The table below gives calculated minimum direct gaps for 8 crystals of space group R-3 that contain oxygen, obtained with rSCAN as implemented in VASP. Geometry relaxation was done separately with PBEsol, and the resulting structures were used as they stood. Unlike the other columns, the mean atomic mass comes straight from the composition and involves no calculation of the crystal.

```
crystal	mean atomic mass (u)	minimum direct gap (eV)
BaBiO3	79	1.14
TiRuBi2O6	66	0.89
NaBiO3	56	1.70
LiBiO3	53	1.79
La2ZnNiO6	50	1.45
Li2TaNbO6	38	3.44
LiNbO3	30	4.39
Al2O3	20	6.64
```

- The values of minimum direct gap span from 0.89 eV (TiRuBi2O6) up to 6.64 eV (Al2O3).
- On the whole, minimum direct gap and mean atomic mass move in opposite directions: where the minimum direct gap is larger, the mean atomic mass tends to be lower.
- One counter-example is BaBiO3, whose minimum direct gap of 1.14 eV is larger than the 0.89 eV of TiRuBi2O6. Even so, its mean atomic mass is higher, at 79 u compared with 66 u.